For 10 films that contain sulfur, the table gives the mean nearest-neighbour distance, surface energy, minimum direct gap and ionisation energy. These values come from calculations with PBEsol, carried out in VASP 6.6.1.

\begin{tabular}{lrrrrrr}
\hline
crystal & crystal structure & film & mean nearest-neighbour distance (Å) & surface energy (J/m²) & minimum direct gap (eV) & ionisation energy (eV) \\
\hline
MgZn3Se2S2(11-20) & P3m1 & 3.9 Å & 2.3100 & 0.3 & 3.01 & 6.3 \\
Li2GePbS4(100) & I-42m & 9.7 Å & 2.3613 & 0.4 & 2.06 & 6.2 \\
AlAgS2(110) & I-42d & 9.9 Å & 2.2854 & 0.5 & 2.11 & 6.1 \\
ZnCdSeS(11-20) & R3m & 6.1 Å & 2.3567 & 0.4 & 1.82 & 5.8 \\
Cd5Te2SeS2(11-20) & R3m & 8.7 Å & 2.5640 & 0.3 & 1.37 & 5.6 \\
CuAgS(010) & Pnma & 5.9 Å & 2.2347 & 0.3 & 1.66 & 5.4 \\
Pb4TeSeS2(100) & C2/m & 7.0 Å & 2.7657 & 0.6 & 0.44 & 5.2 \\
Mg2SeS(100) & Pmmn & 7.5 Å & 2.4737 & 0.8 & 1.52 & 5.2 \\
Zn5TeSeS3(010) & Imm2 & 3.9 Å & 2.3001 & 0.3 & 1.81 & 5.1 \\
AgBiS2(11-20) & R-3m & 4.0 Å & 2.4124 & 0.3 & 1.38 & 4.7 \\
\hline
\end{tabular}

Of all the crystals listed, MgZn3Se2S2(11-20) has the highest ionisation energy (6.3 eV) and AgBiS2(11-20) the lowest (4.7 eV). If we compare the ionisation energy with the minimum direct gap, we find that the two rise together for the most part. Cd5Te2SeS2(11-20) does not fit this tendency: its ionisation energy is higher than that of Zn5TeSeS3(010) (5.6 eV against 5.1 eV), yet its minimum direct gap is smaller (1.37 eV against 1.81 eV).